Consider 9 crystals that contain niobium. For each of them, mean nearest-neighbour distance and formation energy were calculated with PBE, using VASP 6.6.1, and the results are collected in the table.

| crystal | structure | mean nearest-neighbour distance (Å) | formation energy (eV/atom) |
|---|---|---|---|
| NbWO4 | Pmn2_1 | 2.0002 | -2.186 |
| ZrHf2NbO8 | P-42m | 2.0443 | -3.184 |
| HfTaNbN3 | Imm2 | 2.1962 | -1.237 |
| ZrTa3Nb4N8 | P3m1 | 2.2117 | -1.178 |
| Ta3Nb3S4O4 | Pm | 2.2448 | -1.413 |
| TaNb3P4 | Pm | 2.4508 | -0.392 |
| NbMoSi4 | Cmme | 2.6430 | -0.471 |
| TaNb3Sb2As2 | Cm | 2.6704 | -0.373 |
| YNb5VSn6 | Cmm2 | 2.9071 | -0.293 |

At the top of the range stands YNb5VSn6, with a formation energy of -0.293 eV/atom. At the bottom stands ZrHf2NbO8, with -3.184 eV/atom. Next, set formation energy against mean nearest-neighbour distance. On the whole, the crystals with a higher formation energy are those with a larger mean nearest-neighbour distance. Against the tendency, NbWO4 combines a higher formation energy than ZrHf2NbO8 (-2.186 eV/atom against -3.184 eV/atom) with a mean nearest-neighbour distance that is smaller (2.0002 Å against 2.0443 Å). If only the 3 crystals that contain oxygen are taken, the mean formation energy is -2.261 eV/atom. Without them it is -0.657 eV/atom.